**Crystals that contain barium: band gap and volume per atom**

Below are the band gap and volume per atom for 8 crystals that contain barium, calculated with PBEsol as implemented in the unnamed plane-wave code.

```
crystal	structure	band gap (eV)	volume per atom (Å³)
BaCu4Pb3Te8	I4mm	0.0	28.3
Ba4Co2Cu4Se3SO4	Amm2	0.0	17.2
Ba2SrCaCu4Bi4	C2/m	0.0	27.3
BaCuGe3	I4mm	0.0	20.5
BaNiO2	Cmcm	0.3	15.3
BaTi2SnO6	P4/mmm	1.4	12.2
Ba6SiSnO10	I-42m	1.9	17.1
Ba2Al3InO8	P3	2.9	15.7
```

Ba4Co2Cu4Se3SO4 and Ba6SiSnO10 have nearly the same volume per atom (17.2 Å³ and 17.1 Å³), yet their band gap differs clearly, at 0.0 eV and 1.9 eV. On the whole, a larger volume per atom goes along with a smaller band gap in this set. This does not hold for Ba6SiSnO10 and BaNiO2: the volume per atom of Ba6SiSnO10 is larger (17.1 Å³ compared with 15.3 Å³), but its band gap is larger, 1.9 eV against 0.3 eV. Likewise, the volume per atom of Ba2Al3InO8 is larger than that of BaTi2SnO6 (15.7 Å³ compared with 12.2 Å³), although its band gap (2.9 eV) is larger than the 1.4 eV found for BaTi2SnO6. The mean band gap is 0.0 eV over the 4 crystals that contain copper and 1.6 eV over the others. Whether all of these crystals can actually be made is not something these calculations can answer, and some have so far existed only on paper.